This page collects calculated Fermi velocity and density of states near the Fermi level for 13 crystals of space group P4/mmm. The calculations used PBEsol as implemented in FLEUR MaX-R8.1. Structures come from an earlier relaxation with r2SCAN. Mean atomic masses come directly from the formulas, not from the calculations.

| crystal | mean atomic mass (u) | mean Fermi velocity (×10⁵ m/s) | DOS within 0.2 eV of the Fermi level (states/eV per atom) |
|---|---|---|---|
| Hg2TeS | 140.2 | 6.554 | 0.493 |
| HgSnSe2 | 119.3 | 8.055 | 0.255 |
| TaNbRu2 | 119.0 | 4.025 | 0.862 |
| CdPd | 109.4 | 10.098 | 0.261 |
| LiBi | 108.0 | 13.222 | 0.326 |
| HfTaSi2 | 103.9 | 4.839 | 0.533 |
| NbRu | 97.0 | 4.532 | 1.197 |
| ZnRu2Ge | 85.0 | 3.597 | 1.038 |
| NbNi2Rh | 78.3 | 2.384 | 0.489 |
| Ga2TeS | 74.8 | 8.889 | 0.351 |
| HfNbC2 | 73.9 | 6.945 | 0.303 |
| Ti3In | 64.6 | 2.150 | 1.550 |
| Nb2CN | 53.0 | 7.683 | 0.448 |

Across the table the density of states near the Fermi level ranges from 0.255 states/eV per atom for HgSnSe2 to 1.550 states/eV per atom for Ti3In. Sorting by density of states near the Fermi level roughly reverses the order by Fermi velocity: a higher density of states near the Fermi level mostly goes with a lower Fermi velocity. LiBi and HgSnSe2 break the pattern. LiBi has the higher density of states near the Fermi level, 0.326 states/eV per atom to 0.255 states/eV per atom, but its Fermi velocity is higher, 13.222 ×10⁵ m/s to 8.055 ×10⁵ m/s. Crystals that contain ruthenium (3 of them) average 1.032 states/eV per atom in density of states near the Fermi level, compared with 0.501 states/eV per atom for the remaining entries.